Table of band gaps for crystals of space group R3m

The following table holds the band gaps of 13 crystals of space group R3m. The values come from calculations in VASP with rSCAN. The crystal structures were relaxed beforehand with PBE. The mean atomic mass requires no calculation. It is fixed by the formula.

```
crystal,mean atomic mass (u),band gap (eV)
Mg4Zn3O7,29.0,2.8
Al5As2P3,37.8,1.7
Al2AsP,40.0,1.7
Mg2Sn3O5,48.5,0.0
ScAlAs2,55.4,1.6
Zr3Ti2Pb5O15,65.8,3.0
ScAlSb2,78.9,1.1
In2AsP,83.9,0.3
MgHg4O5,90.7,0.0
GaTlAsP,95.0,0.0
In5Sb2As2P,99.8,0.0
GaInBiAs,117.1,0.0
ScAlBi2,122.5,0.6
```

Along ScAlAs2 1.6 eV, ScAlSb2 1.1 eV, ScAlBi2 0.6 eV, only one element changes, each time to the next heavier member of its group, and the band gap drops with every step. As a tendency, the crystals with the larger band gaps have the lower mean atomic masses.

ScAlBi2 and Mg2Sn3O5 depart from this tendency. The band gap of ScAlBi2 is larger (0.6 eV against 0.0 eV), but its mean atomic mass is higher (122.5 u against 48.5 u). The 3 crystals that contain indium have a mean band gap of 0.1 eV, the others a mean of 1.2 eV.